# Crystals that contain cadmium: transverse speed of sound and shear modulus

This table gives transverse speed of sound and shear modulus for 11 crystals that contain cadmium. Calculations done in LAMMPS at the Stillinger-Weber level. Not computed: mean atomic mass. It is fixed by the formula.

| crystal | transverse speed of sound (km/s) | mean atomic mass (u) | shear modulus (GPa) |
|---|---|---|---|
| Cd4TeS3 (Pmm2) | 2.55 | 84.2 | 34 |
| ZnCd3Te2S2 (Pm) | 2.34 | 90.2 | 29 |
| Cd3HgSe3S (R3m) | 2.19 | 100.8 | 30 |
| Cd3Te2S (P3m1) | 2.07 | 104.1 | 24 |
| Cd2TeSe (P3m1) | 2.04 | 107.8 | 24 |
| Cd4HgTeSe4 (Cm) | 2.02 | 109.4 | 26 |
| Cd3HgTe2S2 (Cm) | 1.97 | 107.1 | 24 |
| Cd6Te5S (P-4m2) | 1.95 | 112.0 | 22 |
| ZnCd3Te4 (P-43m) | 1.88 | 114.1 | 20 |
| Cd3HgTe3S (Cm) | 1.83 | 119.1 | 21 |
| CdHg3Te4 (P-43m) | 1.45 | 153.1 | 16 |

As mean atomic mass goes up, transverse speed of sound mostly goes down. A few rows do not fit. Compare Cd2TeSe and Cd3HgTe2S2. Cd2TeSe has the higher mean atomic mass, 107.8 u against 107.1 u. But its transverse speed of sound is higher, 2.04 km/s against 1.97 km/s.

The 7 crystals that contain sulfur average 2.13 km/s in transverse speed of sound. The others average 1.85 km/s. Transverse speed of sound runs from 1.45 km/s for CdHg3Te4 up to 2.55 km/s for Cd4TeS3.